The table below lists the band gaps of 9 crystals that contain gallium, calculated with HSE06+D3(BJ)-ATM in the unnamed code. The calculations were performed on structures that had been relaxed with PBE+D3(BJ) beforehand. The mean atomic mass given in the table is not a calculated quantity. It follows directly from the chemical formula.

| crystal | structure | mean atomic mass (u) | band gap (eV) |
|---|---|---|---|
| Ga4Te3Se | P3m1 | 92.6 | 0.89 |
| Ga12Te9Se2S | P31m | 90.6 | 0.92 |
| GaIn3Se4 | Pm | 91.3 | 1.06 |
| GaIn3Se3S | Pm | 85.4 | 1.26 |
| Ga4TeSe3 | P3m1 | 80.4 | 1.26 |
| GaIn3Se2S2 | Pm | 79.5 | 1.32 |
| GaIn3SeS3 | Pm | 73.7 | 1.50 |
| GaIn3S4 | Pm | 67.8 | 1.65 |
| Ga2SeS | P-3m1 | 62.6 | 2.03 |

On the whole, a larger band gap is accompanied by a lower mean atomic mass. An exception is GaIn3Se4. Its band gap (1.06 eV) is larger than that of Ga12Te9Se2S (0.92 eV), yet its mean atomic mass, 91.3 u, is higher than the 90.6 u of Ga12Te9Se2S. Among the crystals in the table, Ga2SeS has the largest band gap, at 2.03 eV, and Ga4Te3Se has the smallest band gap, at 0.89 eV.